For 13 crystals that contain carbon we have calculated the Debye temperature, longitudinal speed of sound, maximum zone-centre phonon frequency without LO shift and Poisson's ratio with MACE-MPA-0, and the runs were done in MACE. The results are tabulated below.

```
crystal     structure  elastic Debye temperature (K)  longitudinal speed of sound (km/s)  max. phonon at Γ, no LO shift (cm⁻¹)  Poisson's ratio
AlFe6SnC2       Fm-3m                            565                                 6.8                                 583.6             0.27
NbMnC2       P6_3/mmc                            619                                 7.9                                 497.0             0.33
Ta2V2CN3         C2/m                            546                                 6.2                                 714.2             0.26
TiWC             P3m1                            459                                 6.1                                 544.2             0.31
Ti3Nb2C2N3       Imm2                            759                                 8.8                                 624.1             0.26
Cd2AgCCl       P4/mmm                            232                                 3.9                                 475.0             0.35
NbCrSiC          Pmm2                            464                                 6.9                                 358.7             0.37
HfWCN             R3m                            420                                 5.5                                 554.5             0.32
Ti2SiC           Pmm2                            308                                 6.0                                 433.6             0.42
Zr3W3C5            Cm                            514                                 6.4                                 676.6             0.26
Ca4CSI2          C2/m                            287                                 4.4                                 342.2             0.24
SiCO4           F-43m                            806                                11.4                                1298.6             0.33
ZrTi2MoC4        C2/m                            795                                 9.1                                 682.2             0.23
```

For Debye temperature, the extremes are SiCO4 at 806 K and Cd2AgCCl at 232 K, the former being the highest and the latter the lowest in the set. Taken across the table, the crystals with the higher Debye temperature mostly show the higher longitudinal speed of sound too. Compare Ta2V2CN3 and NbCrSiC. Although Ta2V2CN3 has the higher Debye temperature (546 K, with 464 K for NbCrSiC), its longitudinal speed of sound is lower, at 6.2 km/s against 6.9 km/s.